# Formation energy and mean nearest-neighbour distance in crystals of space group R3m, computed values

The table lists formation energy and mean nearest-neighbour distance for 11 crystals of space group R3m, all calculated at the rev-vdW-DF2 level with CP2K 2026.2.

```
crystal	formation energy (eV/atom)	mean nearest-neighbour distance (Å)
ScGaTeSe2	-0.93	2.6977
Ge4SeS3	-0.40	2.5756
HgPb4Te4Se	-0.34	3.1576
Ga2TeSe2	-0.34	2.6675
HfTiC2	-0.34	2.0692
BiSbSe3	-0.30	2.9130
InGe2BiTe5	-0.23	2.9676
SnPb2Sb2Te6	-0.23	3.0807
GeSb2Te4	-0.12	3.0241
Ga2In2Sb3As	-0.12	2.6812
SiSnPbC	0.23	2.2779
```

Of all entries, SiSnPbC has the highest formation energy (0.23 eV/atom) and ScGaTeSe2 the lowest (-0.93 eV/atom). Plotted against each other, mean nearest-neighbour distance and formation energy show no clear pattern for these crystals. With mean nearest-neighbour distances of 2.6977 Å and 2.6812 Å, ScGaTeSe2 and Ga2In2Sb3As are close, but their formation energies of -0.93 eV/atom and -0.12 eV/atom are not. The 5 crystals that contain selenium have a mean formation energy of -0.46 eV/atom. The others average -0.14 eV/atom.